# Computed lattice parameter c, mean nearest-neighbour distance and band gap for a set of crystals of space group I4/mcm that contain oxygen

For 7 crystals of space group I4/mcm that contain oxygen, the lattice parameter c, mean nearest-neighbour distance and band gap were calculated with LDA using SIESTA 5.4.2, and the results are gathered in the following table.

```
crystal  c (Å)  mean nearest-neighbour distance (Å)  band gap (eV)
SrBiNO2   8.55                               2.2401            0.0
BaZrO3    8.33                               2.2292            3.2
SrSbNO2   8.07                               2.1392            0.0
ScInO3    7.76                               2.0901            1.4
SrTiO3    7.74                               2.0724            1.9
ScGaO3    7.32                               1.9530            2.5
ScAlO3    7.13                               1.8918            2.7
```

If the crystals are sorted by mean nearest-neighbour distance, they appear in exactly the same order as when sorted by lattice parameter c, without a single exception. A steady rise in the lattice parameter c is found along ScAlO3 7.13 Å, ScGaO3 7.32 Å, ScInO3 7.76 Å, where one element is exchanged for the next one down its group.